For 17 crystals of space group P3m1 that contain antimony, volume per atom, formation energy and density were calculated with PET-OMat-S, using UPET. Unlike the other columns, mean atomic mass needs no calculation beyond the formula.

```
crystal       volume per atom (Å³)  formation energy (eV/atom)  density (g/cm³)  mean atomic mass (u)
Al8Sb3As4N                    24.1                     -0.2445             3.85                  55.9
Mn3Co2PtSb3                   17.6                     -0.1901             8.82                  93.7
In3Sb2As                      34.2                     -0.1365             5.36                 110.5
Al3GaIn2Sb6                   32.3                     -0.1142             4.77                  92.6
AlGaInSb3                     32.3                     -0.1123             4.95                  96.1
AlIn5Sb6                      35.4                     -0.1083             5.20                 111.0
AlGaIn4Sb6                    34.4                     -0.1066             5.18                 107.2
CuSbS2                        22.5                     -0.0306             4.60                  62.4
Ga4In8Sb10PN                  31.8                     -0.0282             5.35                 102.5
CuSbSe2                       26.6                     -0.0239             5.36                  85.8
CuAuBiSb                      23.1                     -0.0002            10.61                 147.8
Ga3In3Sb2N4                   18.7                      0.0209             6.30                  71.1
CuSbTe2                       32.3                      0.0756             5.66                 110.1
In4Sb3N                       31.2                      0.1765             5.57                 104.8
Ga2InSb2N                     25.5                      0.2708             5.56                  85.3
AlBSbAs                       20.7                      0.3332             4.70                  58.6
B6Sb5N                        16.6                      0.5830             5.73                  57.3
```

Volume per atom ranges from 16.6 Å³ for B6Sb5N to 35.4 Å³ for AlIn5Sb6. A higher mean atomic mass is mostly found in crystals whose volume per atom is larger. The trend fails for Al3GaIn2Sb6 against CuAuBiSb. Volume per atom: 32.3 Å³ and 23.1 Å³. Mean atomic mass: 92.6 u and 147.8 u. So Al3GaIn2Sb6 has the larger volume per atom, yet its mean atomic mass is lower.